**Elastic constant C33 and bulk modulus, calculated for crystals that contain molybdenum**

The table gives elastic constant C33 and bulk modulus for 9 crystals that contain molybdenum, calculated with SevenNet-0 in SevenNet. The mean atomic masses are fixed by the formulas and were not calculated.

| crystal | C33 (GPa) | mean atomic mass (u) | bulk modulus (GPa) |
|---|---|---|---|
| WMo2N (P6_3/mmc) | 331.01 | 97.4 | 270 |
| TaMoC2 (P-3m1) | 582.68 | 75.2 | 303 |
| MoSn3TeS7 (R3m) | 58.16 | 67.0 | 29 |
| MoSnPbO6 (P312) | 70.67 | 57.5 | 77 |
| TiCr2MoC2 (P4mm) | 417.83 | 45.3 | 300 |
| FeMoB2 (I4_1md) | 305.03 | 43.4 | 251 |
| CrMoC2 (R-3m) | 234.93 | 43.0 | 251 |
| CrMoC2 (P-3m1) | 598.19 | 43.0 | 258 |
| TiMo2Si2C5 (R3m) | 320.37 | 35.6 | 220 |

The bulk modulus is highest for TaMoC2 and lowest for MoSn3TeS7. Where the elastic constant C33 is higher, the bulk modulus is mostly higher too. The tendency fails for CrMoC2 (P-3m1) and TiCr2MoC2: elastic constant C33 598.19 GPa against 417.83 GPa, bulk modulus 258 GPa against 300 GPa. The crystal with the higher elastic constant C33, CrMoC2 (P-3m1), has the lower bulk modulus. Split by whether they contain carbon, the crystals give mean bulk moduli of 266 GPa for the 5 that do and 157 GPa for the others.